**Values of effective electron mass, elastic constant C11 and transverse speed of sound in crystals that contain zinc**

The table below lists the effective electron mass, elastic constant C11 and transverse speed of sound of 8 crystals that contain zinc, all calculated with PBEsol in VASP 6.6.1.

```
crystal,structure,electron mass (mₑ),C11 (GPa),transverse speed of sound (km/s)
NaZnF3,cubic perovskite,0.5,148.03,2.881
Sc2ZnO4,spinel,0.4,240.25,4.152
ZnBeTe2,P3m1,0.3,94.79,2.329
K4ZnAs2,R-3m,0.2,30.09,1.790
ZnGa2S4,I-4,0.2,70.99,2.806
ZnGa2Se4,I-4,0.1,63.50,2.238
Zn6Se5S,P3m1,0.1,107.09,2.361
MgZn3Te4,P-43m,0.1,62.45,1.923
```

The transverse speed of sound and the elastic constant C11 mostly move together in this table, with a higher transverse speed of sound usually meaning a higher elastic constant C11. Compare ZnGa2S4 with ZnBeTe2: the transverse speed of sound is 2.806 km/s for ZnGa2S4 and 2.329 km/s for ZnBeTe2, so ZnGa2S4 has the higher transverse speed of sound. Even so, its elastic constant C11 of 70.99 GPa is lower than the 94.79 GPa of ZnBeTe2.